Films with (11-20) faces that contain arsenic: calculated electron affinity, band gap and ionisation energy

The table below lists the electron affinity, band gap and ionisation energy of 10 films with (11-20) faces that contain arsenic, all calculated with revTPSS in VASP. All structures were first relaxed with PBEsol and then used as they were.

| crystal | crystal structure | film | electron affinity (eV) | band gap (eV) | ionisation energy (eV) |
|---|---|---|---|---|---|
| KMgAs(11-20) | P6_3mc | 4.5 Å | 1.730 | 1.24 | 2.97 |
| GaInAs2(11-20) | R3m | 8.3 Å | 3.881 | 1.09 | 4.97 |
| AsP(11-20) | R3m | 5.4 Å | 4.710 | 0.27 | 4.98 |
| Ga5As4P(11-20) | R3m | 7.9 Å | 4.049 | 0.99 | 5.04 |
| In3AsP2(11-20) | P3m1 | 8.4 Å | 3.842 | 1.27 | 5.12 |
| Ga5As2P3(11-20) | R3m | 5.9 Å | 4.965 | 0.25 | 5.22 |
| In2AsP(11-20) | P3m1 | 8.4 Å | 3.780 | 1.47 | 5.25 |
| AlGaInAs3(11-20) | P3m1 | 4.1 Å | 3.613 | 1.74 | 5.35 |
| Al2InAsP2(11-20) | P3m1 | 8.0 Å | 4.178 | 1.24 | 5.42 |
| Al2AsP(11-20) | R3m | 17.7 Å | 4.543 | 0.99 | 5.54 |

The band gap is largest for AlGaInAs3(11-20) (1.74 eV) and smallest for Ga5As2P3(11-20) (0.25 eV). On the whole, the band gap is smaller in crystals whose electron affinity is larger, although not in every case.

One exception is In2AsP(11-20): its electron affinity of 3.780 eV is larger than that of KMgAs(11-20) (1.730 eV), but its band gap, 1.47 eV, is larger than the 1.24 eV of KMgAs(11-20). If we separate out the 5 crystals that contain indium, their mean band gap comes to 1.36 eV, while the rest average 0.75 eV.